Listed below are 6 crystals that contain cadmium with their formation energy, mean nearest-neighbour distance and density. All values were calculated with MACE-MPA-0, using MACE.

| crystal | formation energy (eV/atom) | mean nearest-neighbour distance (Å) | density (g/cm³) |
|---|---|---|---|
| RbCd4As3 (P4/mmm) | -0.241 | 2.90 | 5.617 |
| Ca3Cd8 (Im-3m) | -0.239 | 3.09 | 5.843 |
| Cd2SiO4 (Pbam) | -1.781 | 1.97 | 6.684 |
| CdPbS2 (I4/mcm) | -0.428 | 2.74 | 6.885 |
| Cd4SO3 (Pm-3m) | -0.876 | 2.48 | 7.174 |
| Zn4CdAu2Ir (R-3m) | -0.116 | 2.65 | 12.479 |

- Of the crystals listed, Zn4CdAu2Ir has the highest formation energy (-0.116 eV/atom). The lowest belongs to Cd2SiO4 (-1.781 eV/atom).
- As a rule, though with exceptions, a crystal with a larger mean nearest-neighbour distance here also has a higher formation energy.
- RbCd4As3 goes against this. Its mean nearest-neighbour distance is larger than that of Zn4CdAu2Ir (2.90 Å against 2.65 Å), yet its formation energy is lower (-0.241 eV/atom against -0.116 eV/atom).